For 10 films with (010) faces the table gives electron affinity and minimum direct gap. The numbers were calculated with BLYP, run in SIESTA 5.4.2. The atoms sit where a prior PBEsol relaxation put them.

\begin{tabular}{lrrrr}
\hline
crystal & crystal structure & film & electron affinity (eV) & minimum direct gap (eV) \\
\hline
ScAlN2(010) & C2/m & 7.6 Å & 2.6 & 0.81 \\
Sc3AlN4(010) & C2/m & 7.7 Å & 2.3 & 0.60 \\
Ga3SbAs2(010) & Cc & 3.6 Å & 3.2 & 1.80 \\
TaNO(010) & P2\_1/c & 7.5 Å & 2.1 & 0.74 \\
ZrHfO4(010) & Pmmn & 7.1 Å & 2.0 & 3.54 \\
YTaO4(010) & P2/c & 16.3 Å & 3.1 & 4.22 \\
Sc2AlInN4(010) & Cm & 7.8 Å & 3.0 & 0.51 \\
GeSnO4(010) & Cmmm & 13.1 Å & 6.3 & 0.89 \\
Ta2WMoN4(010) & Cm & 6.1 Å & 3.2 & 0.22 \\
ZrTiPb2O6(010) & Amm2 & 12.0 Å & 2.6 & 2.51 \\
\hline
\end{tabular}

Sorting by minimum direct gap does not put the electron affinity in any recognisable order. GeSnO4(010) has the largest electron affinity in the table, 6.3 eV, while ZrHfO4(010) has the smallest, 2.0 eV.